# Crystals that contain boron and their calculated minimum optical phonon frequency, heat capacity at 300 K, volume per atom and Poisson's ratio

Each of the 15 crystals that contain boron in the table was calculated with PET-OMAD-S using UPET 0.3.1, and the columns give their minimum optical phonon frequency, heat capacity at 300 K, volume per atom and Poisson's ratio.

```
crystal     structure  min. optical phonon at Γ (cm⁻¹)  isobaric heat capacity at 300 K (J/(K·mol of atoms))  volume per atom (Å³)  Poisson's ratio
LaRh3B          Pm-3m                            111.4                                                 22.65                15.219            0.339
InBSbN            R3m                             82.2                                                 19.56                17.007            0.304
InB2N3           P3m1                            149.3                                                 14.58                 8.698            0.282
CuBS2           I-42d                            102.3                                                 19.61                13.753            0.279
NiW2B2           Immm                            164.7                                                 19.76                10.175            0.246
RuB2             Fddd                            268.9                                                 17.11                 8.753            0.246
Sc3TlB          Pm-3m                             89.5                                                 22.63                19.816            0.229
AlB3P4           P3m1                             97.9                                                 16.95                13.386            0.228
YCo2B2         I4/mmm                            161.5                                                 19.50                11.443            0.213
B3P2N            Imm2                            283.3                                                 13.68                 9.517            0.176
HfB2           P6/mmm                            417.6                                                 16.86                 9.757            0.148
Be2B     antifluorite                            505.6                                                 15.25                 7.890            0.131
BN           wurtzite                            446.4                                                  8.55                 5.874            0.129
ScB2           P6/mmm                            414.2                                                 16.49                 9.828            0.120
TiB2           P6/mmm                            503.1                                                 14.80                 8.374            0.118
```

The highest minimum optical phonon frequency in the table belongs to Be2B (505.6 cm⁻¹), the lowest to InBSbN (82.2 cm⁻¹). On the whole, the volume per atom is smaller where the minimum optical phonon frequency is higher. An exception is found in ScB2 and InB2N3, where the crystal with the higher minimum optical phonon frequency, ScB2 (414.2 cm⁻¹ against 149.3 cm⁻¹), has the larger volume per atom, 9.828 Å³ against 8.698 Å³. One more exception involves LaRh3B and AlB3P4. If we compare the two, the minimum optical phonon frequency of LaRh3B is higher, 111.4 cm⁻¹ against 97.9 cm⁻¹. Its volume per atom, however, is larger: 15.219 Å³ for LaRh3B and 13.386 Å³ for AlB3P4.